# A table of crystals that contain carbon with their volume per atom and basal-plane Drude plasma energy

The table lists 18 crystals that contain carbon with their volume per atom and basal-plane Drude plasma energy. All values were calculated with PBE in VASP.

```
crystal,structure,volume per atom (Å³),basal-plane Drude plasma energy (eV)
TaC2,P6/mmm,9.227,9.93
Nb2CN,P4/mmm,11.022,8.30
Zr2HfCN2,I4mm,12.293,7.01
HfTi2CN2,I4mm,10.620,6.41
Nb2VCN2,P-3m1,10.322,6.32
Ti2NbCN2,P3m1,10.194,6.13
TiTaC2,R-3m,10.732,6.04
Ti2CN,P4/mmm,9.860,5.65
TaVMoC2,R3m,11.570,5.21
Ti2VCN2,P3m1,9.443,5.07
Hf2NbC2N,P3m1,11.889,4.97
MoC,WC type,10.417,4.33
ZrHfC2,R-3m,12.803,3.29
Hf2TiC3,I4/mmm,11.849,3.15
ZrHf2C3,I4/mmm,12.715,3.08
TiMoC,P3m1,12.651,2.11
TiWC,P3m1,12.639,1.54
ZrWC,P3m1,14.505,1.49
```

The basal-plane Drude plasma energy ranges from 1.49 eV for ZrWC to 9.93 eV for TaC2. On the whole, a crystal with a larger volume per atom has a lower basal-plane Drude plasma energy. This is a tendency, not a law.

Compare Nb2CN and Ti2VCN2. Nb2CN has the larger volume per atom, 11.022 Å³ against 9.443 Å³. But its basal-plane Drude plasma energy, 8.30 eV, is higher than the 5.07 eV of Ti2VCN2. The same happens with Zr2HfCN2 and MoC. Of the two, Zr2HfCN2 has the larger volume per atom: 12.293 Å³ as against 10.417 Å³. But the basal-plane Drude plasma energy of Zr2HfCN2 is higher than that of MoC, at 7.01 eV as against 4.33 eV. 3 crystals in the table contain tantalum. Their mean basal-plane Drude plasma energy is 7.06 eV. The rest average 4.59 eV.